Calculations with rev-vdW-DF2 in CP2K 2026.2 provide the density, formation energy and lattice parameter a of 6 crystals of space group Pm-3, which are given in the table below. The mean atomic mass is not a result of the calculations. It follows directly from the chemical formula.

| crystal | density (g/cm³) | formation energy (eV/atom) | mean atomic mass (u) | a (Å) |
|---|---|---|---|---|
| Nb6InPb | 9.49 | 0.123 | 110 | 5.36 |
| RhIrW6 | 18.69 | 0.021 | 175 | 4.99 |
| Nb6InSn | 8.71 | −0.018 | 99 | 5.32 |
| RhIrMo6 | 11.80 | −0.030 | 109 | 4.97 |
| Nb6AlAu | 9.18 | −0.155 | 98 | 5.21 |
| Nb6IrSn | 10.03 | −0.199 | 109 | 5.24 |

Nb6InPb shows the largest lattice parameter a in the table (5.36 Å), while the smallest belongs to RhIrMo6 (4.97 Å). As the lattice parameter a increases, the density mostly decreases. An exception is Nb6InPb. Its lattice parameter a of 5.36 Å exceeds the 5.32 Å of Nb6InSn, but its density, 9.49 g/cm³, is higher than that of Nb6InSn, 8.71 g/cm³. A mean lattice parameter a of 5.07 Å is found for the 3 crystals that contain iridium, compared with 5.30 Å for the rest.